Below are 10 tungsten vacancies with their maximum shift of a host atom, outward shift of the neighbours and defect formation energy. All values were calculated with rev-vdW-DF2 using VASP.

```
crystal	crystal structure	defect	max. shift of a host atom (Å)	mean outward shift of neighbours (Å)	defect formation energy (eV)
NbWTeSe3	P3m1	W vacancy, cell of 23 atoms	0.30	0.011	2.9
W3MoS8	Pmm2	W vacancy (site 3 of 3), cell of 23 atoms	0.08	0.006	6.2
WTeSe	P6_3mc	W vacancy, cell of 23 atoms	0.37	0.000	3.0
W2TeSe3	P3m1	W vacancy (site 3 of 4), cell of 35 atoms	0.19	-0.052	3.2
W2SeS3	P3m1	W vacancy (next to 6 S), cell of 23 atoms	0.09	0.019	6.1
TaWSe4	P-6m2	W vacancy, cell of 23 atoms	0.07	0.016	4.5
NbW3Se8	Pmm2	W vacancy (site 3 of 3), cell of 23 atoms	0.13	0.038	3.4
W2Mo2Te5Se3	P3m1	W vacancy (next to 6 Te), cell of 35 atoms	0.11	-0.093	2.6
WMoSe4	P-6m2	W vacancy, cell of 23 atoms	0.07	-0.023	4.6
WMoTeSe3	P3m1	W vacancy, cell of 23 atoms	0.36	-0.001	3.0
```

Crystals with a larger maximum shift of a host atom mostly have a lower defect formation energy. Compare the W vacancy in WTeSe with the W vacancy in W2Mo2Te5Se3: maximum shift of a host atom 0.37 Å against 0.11 Å, defect formation energy 3.0 eV against 2.6 eV. The maximum shift of a host atom of the W vacancy in WTeSe is larger, yet its defect formation energy is higher. One more exception: for the W vacancy in W2SeS3 the maximum shift of a host atom is larger than for the W vacancy in TaWSe4, 0.09 Å compared with 0.07 Å, but the defect formation energy is higher, 6.1 eV compared with 4.5 eV. The mean maximum shift of a host atom is 0.27 Å among the 5 crystals that contain tellurium and 0.09 Å among the rest.

Only neutral defects are considered, and atoms are taken from or given to the pure elements.